Young's modulus, maximum zone-centre phonon frequency without LO shift and Poisson's ratio across crystals that contain silicon

The table holds calculated Young's modulus, maximum zone-centre phonon frequency without LO shift and Poisson's ratio for 11 crystals that contain silicon. All runs used SevenNet-l3i5 in SevenNet.

```
crystal     structure  Young's modulus (GPa)  max. phonon at Γ, no LO shift (cm⁻¹)  Poisson's ratio
TaW3Si6Ge2       C2/m                  238.9                                   419           0.3135
Ta3Si5Ge           C2                  209.2                                   375           0.2832
FeCo6RuSi8         R3                  193.8                                   435           0.3387
NbSi2C3          Imm2                  180.9                                   723           0.3319
Ru5Si4Ge         R-3m                  158.2                                   309           0.4002
NiPtSi       P6_3/mmc                  143.8                                   383           0.3980
Rh3Si2Se2        R-3m                  137.2                                   331           0.3081
CoNi2PtSi4         Pm                  136.8                                   383           0.3618
NiPdPt2Si4         Pm                  106.0                                   385           0.3887
Si5Ge3Sn4          Cm                   56.4                                   389           0.3280
Si3Sn7            R3m                   43.5                                   405           0.3270
```

I find the highest maximum zone-centre phonon frequency without LO shift for NbSi2C3 (723 cm⁻¹) and the lowest for Ru5Si4Ge (309 cm⁻¹). The Young's modulus does not follow the maximum zone-centre phonon frequency without LO shift in any clear way here. The maximum zone-centre phonon frequency without LO shift hardly differs between NiPtSi (383 cm⁻¹) and Si5Ge3Sn4 (389 cm⁻¹), while the Young's modulus does, at 143.8 GPa against 56.4 GPa.